Table of maximum atomic spin moment and product of resistivity and mean free path: crystals that contain nickel

PBEsol calculations in VASP 6.6.1 gave the maximum atomic spin moment and product of resistivity and mean free path listed here for 6 crystals that contain nickel.

| crystal | structure | max. spin moment of an atom (μB) | resistivity × mean free path (×10⁻¹⁶ Ω m²) |
|---|---|---|---|
| CoNiRu | I4mm | 0.858 | 5.211 |
| Co2NiRu | P3m1 | 1.650 | 6.210 |
| CoNiPt2 | I4/mmm | 1.877 | 5.933 |
| FeNi | Pmmn | 2.481 | 7.578 |
| Fe2CoNi | I-4m2 | 2.531 | 8.084 |
| MnInNi2 | Heusler | 3.458 | 7.812 |

The maximum atomic spin moment is largest for MnInNi2, at 3.458 μB, and smallest for CoNiRu, at 0.858 μB. Crystals with a larger maximum atomic spin moment mostly have a larger product of resistivity and mean free path as well. Compare CoNiPt2 and Co2NiRu: the maximum atomic spin moment is 1.877 μB against 1.650 μB, so larger for CoNiPt2, but the product of resistivity and mean free path of CoNiPt2, 5.933 ×10⁻¹⁶ Ω m², is smaller than the 6.210 ×10⁻¹⁶ Ω m² of Co2NiRu.